## Crystals that contain chlorine: bulk modulus, refractive index and birefringence

This table holds the bulk modulus, refractive index and birefringence of 10 crystals that contain chlorine. The numbers come from PBE+D3(BJ) calculations run in Quantum ESPRESSO.

```
crystal    structure  bulk modulus (GPa)  long-wavelength refractive index  birefringence, extraordinary less ordinary index
BaCl2       fluorite                31.9                               1.7                                              0.00
MgCl2          P-4m2                14.8                               1.6                                             -0.02
BaCl2          P-62m                36.2                               1.8                                             -0.02
MgCl2           R-3m                22.4                               1.7                                             -0.08
Mg2CdCl6       P-31m                21.4                               1.8                                             -0.12
BaCl2      CdI2 type                14.2                               1.7                                             -0.12
MgCd2Cl6       P-31m                20.9                               1.8                                             -0.15
CdCl2      CdI2 type                20.7                               1.9                                             -0.17
BiClO         P4/nmm                58.8                               2.5                                             -0.27
BiSbI3Cl3         P3                10.3                               2.4                                             -0.42
```

MgCl2 (P-4m2) has the lowest refractive index of all entries. BiClO has the highest refractive index. As a rule, a higher birefringence comes with a lower refractive index. There may be exceptions. Compare BaCl2 (P-62m) (birefringence -0.02, refractive index 1.8) with BaCl2 (CdI2 type) (birefringence -0.12, refractive index 1.7). BaCl2 (P-62m) has the higher birefringence, yet the higher refractive index.